### Crystals of space group P4/mmm and their calculated band gap and extinction coefficient at 193 nm

For this part of the work we calculated the band gap and extinction coefficient at 193 nm of 6 crystals of space group P4/mmm, using TASK as implemented in VASP 6.6.1, and the results are collected in the table below. We took the crystal structures as relaxed earlier with r2SCAN. The mean atomic mass depends only on the formula, so it is not an outcome of the calculations.

| crystal | band gap (eV) | extinction coefficient at 193 nm | mean atomic mass (u) |
|---|---|---|---|
| Ba2HfTiO6 | 2.69 | 0.45 | 59.7 |
| Ba2ZrHfO6 | 4.55 | 0.55 | 64.0 |
| Ba2HfNbO6 | 0.00 | 0.66 | 64.2 |
| ZrSnPb2O6 | 3.73 | 1.25 | 72.0 |
| NbSnPb2O6 | 0.00 | 1.61 | 72.2 |
| HfSnPb2O6 | 3.84 | 1.34 | 80.8 |

Among these crystals, NbSnPb2O6 has the highest extinction coefficient at 193 nm, at 1.61, while Ba2HfTiO6 has the lowest, at 0.45. The table suggests that a higher mean atomic mass goes, more often than not, with a higher extinction coefficient at 193 nm. The comparison between HfSnPb2O6 and NbSnPb2O6 runs the other way. Although the mean atomic mass of HfSnPb2O6 is higher, at 80.8 u against 72.2 u, its extinction coefficient at 193 nm is lower, at 1.34 against 1.61. If we group together the 3 crystals that contain lead, their mean extinction coefficient at 193 nm comes to 1.40, while the other crystals average 0.55.